In the table that follows, each of 15 crystals of space group P3m1 is listed with its elastic constant C11, transverse speed of sound and Poisson's ratio, as calculated in MACE with MACE-MPA-0. We should add that calculations like these do not establish that all of the crystals can be made. Some of them exist only on paper.

| crystal | C11 (GPa) | transverse speed of sound (km/s) | Poisson's ratio |
|---|---|---|---|
| ZrHfNb2N4 | 559.82 | 4.32 | 0.2655 |
| ZrHf2VN4 | 439.37 | 3.63 | 0.2628 |
| TiCrMoN3 | 371.33 | 3.07 | 0.3714 |
| HfWCN | 362.43 | 2.43 | 0.3235 |
| Zr2NbSiC4 | 202.81 | 2.58 | 0.3985 |
| MgZn5O6 | 191.64 | 2.87 | 0.3560 |
| InNi2AgSb | 146.72 | 2.13 | 0.3086 |
| Mg4GeSnO8 | 140.92 | 3.05 | 0.3345 |
| CdCu5O6 | 140.40 | 1.57 | 0.4398 |
| GaAl3As4 | 127.53 | 2.91 | 0.3164 |
| Ga3AsPN | 120.21 | 2.65 | 0.3110 |
| Ge2Sn2Pb3C3 | 97.72 | 1.31 | 0.3978 |
| In2CS | 86.38 | 1.84 | 0.3084 |
| MnSnSbN | 65.36 | 1.16 | 0.4190 |
| FeCuSe2 | 61.81 | 1.45 | 0.4043 |

Of all the crystals in the table, ZrHfNb2N4 has the highest transverse speed of sound, 4.32 km/s, and MnSnSbN the lowest, 1.16 km/s. The elastic constant C11 and the transverse speed of sound tend to rise together: where the elastic constant C11 is higher, the transverse speed of sound is usually higher too.

HfWCN and Mg4GeSnO8 go against this tendency. HfWCN has the higher elastic constant C11 (362.43 GPa against 140.92 GPa), yet its transverse speed of sound is lower: 2.43 km/s against 3.05 km/s. Once more the tendency fails for Zr2NbSiC4 and GaAl3As4. Of the two, Zr2NbSiC4 shows the higher elastic constant C11, 202.81 GPa against 127.53 GPa, but Zr2NbSiC4's transverse speed of sound of 2.58 km/s is lower than the value of 2.91 km/s obtained for GaAl3As4. For the 3 crystals that contain zirconium, the transverse speed of sound averages 3.51 km/s, whereas the remaining crystals have a mean of 2.20 km/s.